Work function and density of states near the Fermi level of films that contain nickel

The work function and density of states near the Fermi level below are computed values. We got them with LDA in CP2K, for 19 films that contain nickel. One thing to know: the crystal structures came from an earlier relaxation with PBEsol.

```
crystal,crystal structure,film,work function (eV),DOS within 0.2 eV of the Fermi level (states/eV per atom)
NiCuSe2S2(110),P2/m,8.7 Å,5.0,0.595
AlNi(110),CsCl type,18.2 Å,4.9,0.452
CoNi2Si6(10-10),P-3m1,6.6 Å,5.0,0.535
TiNiSi(001),Pnma,10.4 Å,4.0,0.831
ZnAl4Ni(100),I422,6.0 Å,4.4,0.410
Co2NiSi6(100),Immm,3.8 Å,4.9,0.539
ZrNiSi2(100),Pmn2_1,5.8 Å,4.4,0.642
MnGaNi2(100),I4/mmm,7.5 Å,4.5,0.721
NiAs2(001),Pnnm,8.8 Å,4.9,0.496
Ni2SbAs(11-20),P-6m2,7.5 Å,4.9,0.604
Ni4BiAs3(100),Imm2,3.7 Å,4.6,0.510
MgNi4S6(0001),R-3,10.7 Å,5.2,0.744
CoNiSiGe(010),P2_1/m,6.5 Å,4.6,0.725
Al2Ni(100),C2/m,12.6 Å,4.5,0.460
AlNi3(311),Cu3Au type,5.3 Å,4.7,1.178
InNi2Sb(100),Pmn2_1,7.7 Å,4.7,0.545
VNi2(010),Immm,7.0 Å,4.7,1.240
CoNiSi2(110),Pmm2,4.3 Å,5.1,0.789
MnNi2Sb(110),Heusler,6.3 Å,4.5,0.709
```

The density of states near the Fermi level runs from 0.410 states/eV per atom for ZnAl4Ni(100) up to 1.240 states/eV per atom for VNi2(010). The work function doesn't tell you much about the density of states near the Fermi level here. They aren't related in any clear way.